Below are formation energy and density of 13 crystals that contain cobalt. None of the values is measured. They were computed in UPET 0.3.1 with PET-OMat-S. Mean atomic mass comes from the chemical formula, not from the calculations.

```
crystal	structure	formation energy (eV/atom)	density (g/cm³)	mean atomic mass (u)
Ti4Al7Co	Pmmm	-0.412	3.95	36.6
Al3Co2	C2/m	-0.369	4.95	39.8
Mn4Al4Co3NiSi4	P-43m	-0.448	6.26	42.2
Al13Co2Pb	Amm2	0.072	4.26	42.2
CoNi3N	R3m	0.216	7.77	49.8
V4Co4SiGe3	P-43m	-0.423	6.88	57.1
CoNi	P2/m	0.002	9.04	58.8
CsCoCl3	P6_3/mmc	-1.373	3.48	59.6
Co2NiCu	P3m1	0.038	9.02	60.0
MnCoGe	P6_3/mmc	-0.207	8.39	62.2
TiNbCo4	P4_122	-0.233	8.38	62.8
VCoSn	half-Heusler	-0.130	7.76	76.2
Fe3CoAu2	P3m1	0.202	12.16	103.4
```

Fe3CoAu2 has the highest density in the table: 12.16 g/cm³. CsCoCl3 has the lowest: 3.48 g/cm³. The trend is positive. A higher density usually comes with a higher mean atomic mass. Not every pair fits. For CoNi, the density is 9.04 g/cm³, higher than the 7.76 g/cm³ of VCoSn. Its mean atomic mass of 58.8 u is lower than the 76.2 u of VCoSn. VCoSn is less dense than CoNi. This holds despite its heavier atoms. The volume per atom of VCoSn is 16.29 Å³. For CoNi it is 10.80 Å³. Since density is mean atomic mass divided by volume per atom, this explains the result. Another departure involves Mn4Al4Co3NiSi4 and CsCoCl3. With 6.26 g/cm³, Mn4Al4Co3NiSi4 exceeds the 3.48 g/cm³ of CsCoCl3 in density. The mean atomic mass of Mn4Al4Co3NiSi4 still does not follow. At 42.2 u, it is lower than the 59.6 u of CsCoCl3. The atoms of CsCoCl3 are heavier on average. Still, CsCoCl3 is the less dense of the two. Its atoms take up more room: 28.46 Å³ per atom against 11.20 Å³ for Mn4Al4Co3NiSi4. Density is mean atomic mass over volume per atom. The larger volume therefore explains the result. Split the table by whether the crystals contain aluminium. The 4 that do average 4.86 g/cm³ in density. The rest average 8.10 g/cm³.